Table of surface energy and mean nearest-neighbour distance for films that contain mercury

The table below lists the surface energy and mean nearest-neighbour distance of 16 films that contain mercury, calculated with PET-OMat-S+D3(BJ) in UPET.

| crystal | crystal structure | film | surface energy (J/m²) | mean nearest-neighbour distance (Å) |
|---|---|---|---|---|
| HgTe(110) | zinc blende | 4.7 Å | 0.23 | 2.772 |
| ZnHgO2(11-20) | P3m1 | 6.7 Å | 0.57 | 1.965 |
| Hg3Te2Se(100) | I-4m2 | 6.8 Å | 0.29 | 2.736 |
| HgS(110) | zinc blende | 18.7 Å | 0.37 | 2.527 |
| Cd5HgTe3Se3(010) | Cm | 20.0 Å | 0.37 | 2.681 |
| CdHgSeS(11-20) | R3m | 8.5 Å | 0.38 | 2.529 |
| Mg3HgTe2S2(11-20) | P3m1 | 10.8 Å | 0.37 | 2.522 |
| CdHgTeS(11-20) | R3m | 4.4 Å | 0.27 | 2.564 |
| HgSe(110) | zinc blende | 11.1 Å | 0.31 | 2.642 |
| HgCdTe2(100) | Pmn2_1 | 4.6 Å | 0.26 | 2.773 |
| ZnHgS2(11-20) | P3m1 | 3.9 Å | 0.37 | 2.324 |
| Hg2P3Cl(001) | C2/c | 7.5 Å | 0.82 | 2.389 |
| CdHg2Te3(010) | Imm2 | 20.8 Å | 0.27 | 2.809 |
| HgZnTe2(11-20) | R3m | 4.4 Å | 0.29 | 2.644 |
| Cd2HgTe2Se(11-20) | P3m1 | 9.0 Å | 0.31 | 2.707 |
| Be2CdHgS4(11-20) | P3m1 | 5.6 Å | 0.36 | 2.212 |

Where a crystal has a larger mean nearest-neighbour distance than another, its surface energy is in most cases lower. An exception is found for CdHgSeS(11-20) and Be2CdHgS4(11-20): CdHgSeS(11-20) has the larger mean nearest-neighbour distance of the two (2.529 Å against 2.212 Å), yet its surface energy is higher (0.38 J/m² against 0.36 J/m²). Of all entries, CdHg2Te3(010) has the largest mean nearest-neighbour distance, at 2.809 Å, while ZnHgO2(11-20) has the smallest mean nearest-neighbour distance, at 1.965 Å.